## Summary of volume per atom and lattice parameter c in crystals of space group P-62c

For 11 crystals of space group P-62c, volume per atom and lattice parameter c were calculated with PET-OMat-S in UPET 0.3.1 and are tabulated below. The mean atomic mass is taken from the formula rather than computed.

| crystal | volume per atom (Å³) | c (Å) | mean atomic mass (u) |
|---|---|---|---|
| HfTi2Te3 | 22.267 | 7.454 | 110 |
| Zr6SiSnB | 19.807 | 7.361 | 78 |
| TaV2C3 | 10.049 | 5.491 | 53 |
| NbVCrN3 | 10.142 | 5.578 | 40 |
| TiTaNbN3 | 11.203 | 5.736 | 61 |
| Ca3Ag3As2P | 21.314 | 8.528 | 69 |
| V2WC3 | 9.658 | 5.465 | 54 |
| Ca3Ag3AsP2 | 20.751 | 8.445 | 65 |
| Mo3As2P | 15.694 | 6.606 | 78 |
| Mo3AsP2 | 15.113 | 6.498 | 71 |
| Ta2NbC3 | 12.324 | 5.971 | 82 |

Ca3Ag3As2P shows the largest lattice parameter c here (8.528 Å), while V2WC3 shows the smallest (5.465 Å). Crystals whose volume per atom is larger tend to have a larger lattice parameter c as well. One case against the tendency is HfTi2Te3 versus Ca3Ag3As2P: volume per atom 22.267 Å³ against 21.314 Å³, but lattice parameter c 7.454 Å against 8.528 Å, so the lattice parameter c of HfTi2Te3 is smaller. Crystals that contain vanadium (3 in all) average 5.511 Å in lattice parameter c, against 7.075 Å for the remaining ones.